We calculated the surface energy and mean nearest-neighbour distance of 7 films with (11-20) faces with PET-OMAD-S, running UPET 0.3.1, and the values are set out in the table below.

```json
[
  {"crystal": "Mg2ZnTe2S(11-20)", "crystal structure": "P3m1", "film": "6.5 Å", "surface energy (J/m²)": 0.3, "mean nearest-neighbour distance (Å)": 2.52},
  {"crystal": "HgZnTe2(11-20)", "crystal structure": "R3m", "film": "6.6 Å", "surface energy (J/m²)": 0.2, "mean nearest-neighbour distance (Å)": 2.64},
  {"crystal": "Y2ScGaN4(11-20)", "crystal structure": "R3m", "film": "4.9 Å", "surface energy (J/m²)": 2.3, "mean nearest-neighbour distance (Å)": 2.11},
  {"crystal": "GaHgSbTe(11-20)", "crystal structure": "R3m", "film": "6.6 Å", "surface energy (J/m²)": 0.3, "mean nearest-neighbour distance (Å)": 2.65},
  {"crystal": "Ga2SbAs(11-20)", "crystal structure": "P3m1", "film": "4.2 Å", "surface energy (J/m²)": 0.4, "mean nearest-neighbour distance (Å)": 2.46},
  {"crystal": "Al4SiC2(11-20)", "crystal structure": "R-3m", "film": "5.3 Å", "surface energy (J/m²)": 1.4, "mean nearest-neighbour distance (Å)": 2.02},
  {"crystal": "VSiC2(11-20)", "crystal structure": "R3m", "film": "4.6 Å", "surface energy (J/m²)": 2.3, "mean nearest-neighbour distance (Å)": 1.83}
]
```

As a tendency, the mean nearest-neighbour distance decreased across the table as the surface energy increased. This did not hold for Y2ScGaN4(11-20) and Al4SiC2(11-20). The surface energy of Y2ScGaN4(11-20) was higher (2.3 J/m² against 1.4 J/m²), while its mean nearest-neighbour distance was larger (2.11 Å against 2.02 Å). Averaged over the 3 crystals that contain tellurium, the surface energy came to 0.3 J/m², against 1.6 J/m² for the remaining crystals.